The following 11 crystals of space group P2_1/c are shown with effective hole mass, formation energy and minimum direct gap. The calculations used PBEsol and were run in GPAW. The mean atomic mass is fixed by the formula. It is not an output of the calculations.

| crystal | hole mass (mₑ) | formation energy (eV/atom) | minimum direct gap (eV) | mean atomic mass (u) |
|---|---|---|---|---|
| Au2BiS3 | 0.77 | -0.15 | 0.7 | 116.52 |
| YCuSe2 | 0.29 | -1.26 | 0.8 | 77.60 |
| ZrS2 | 0.43 | -1.59 | 0.8 | 51.78 |
| CsInTe3 | 1.10 | -0.53 | 1.1 | 126.11 |
| BaGa2As2 | 0.42 | -0.65 | 1.3 | 85.32 |
| BiSbO4 | 1.23 | -1.33 | 1.5 | 65.79 |
| CsGaSe3 | 1.34 | -0.78 | 1.7 | 87.91 |
| NaBS2 | 0.73 | -0.72 | 2.0 | 24.48 |
| PbSe2O5 | 1.46 | -0.95 | 3.0 | 55.64 |
| Zn3N2O8 | 1.76 | -0.64 | 3.5 | 27.09 |
| CaMgO4 | 2.00 | -1.86 | 3.6 | 21.40 |

The effective hole mass is largest for CaMgO4 (2.00 mₑ) and smallest for YCuSe2 (0.29 mₑ). Where the effective hole mass is larger, the minimum direct gap is mostly larger as well. Compare Au2BiS3 and BaGa2As2. The effective hole mass is larger for Au2BiS3 (0.77 mₑ) than for BaGa2As2 (0.42 mₑ). The minimum direct gap is smaller for Au2BiS3 (0.7 eV) than for BaGa2As2 (1.3 eV). The 4 crystals that contain oxygen have a mean effective hole mass of 1.61 mₑ. The rest average 0.73 mₑ.